Calculated density and volume per atom for crystals of space group P4/mmm

For 7 crystals of space group P4/mmm, the table gives the density and volume per atom as calculated with PBEsol in VASP. The mean atomic mass is not a result of the calculations. It follows directly from the formula.

| crystal | density (g/cm³) | volume per atom (Å³) | mean atomic mass (u) |
|---|---|---|---|
| ScPbBr5 | 5.8 | 26.65 | 93.10 |
| LuHf | 12.3 | 23.87 | 176.73 |
| Sc3Al | 3.2 | 20.93 | 40.46 |
| TaSi | 11.4 | 15.20 | 104.52 |
| TiRh | 8.7 | 14.43 | 75.39 |
| CsAsH4 | 4.3 | 13.54 | 35.31 |
| GaPdH5 | 5.4 | 7.94 | 25.88 |

In most cases, a crystal with a larger volume per atom also has a higher mean atomic mass. Against this tendency, ScPbBr5 has a larger volume per atom than LuHf (26.65 Å³ against 23.87 Å³) and still a lower mean atomic mass (93.10 u against 176.73 u). The volume per atom ranges from 7.94 Å³ for GaPdH5 to 26.65 Å³ for ScPbBr5.